These are calculated values, not measured ones: band gaps for 6 crystals that contain selenium, computed with revPBE using Quantum ESPRESSO. The crystal structures were relaxed with LDA beforehand, and these calculations use those geometries. The mean atomic mass follows from the formula alone and was not computed.

```
crystal  structure  band gap (eV)  mean atomic mass (u)
Cu2SeS        P3m1           0.00                    60
Pb4Se3S       Imm2           1.13                   137
ZrTiSe4      I-4m2           0.00                    76
Hg4Se3S         Cm           0.00                   134
Cd4Se3S         Cm           0.93                    90
Zn4Se3S         Cm           1.79                    66
```

In this table the mean atomic mass and the band gap show no clear relation. The band gap falls steadily down the group in Zn4Se3S 1.79 eV, Cd4Se3S 0.93 eV, Hg4Se3S 0.00 eV.

Band gaps calculated with revPBE are usually smaller than measured ones.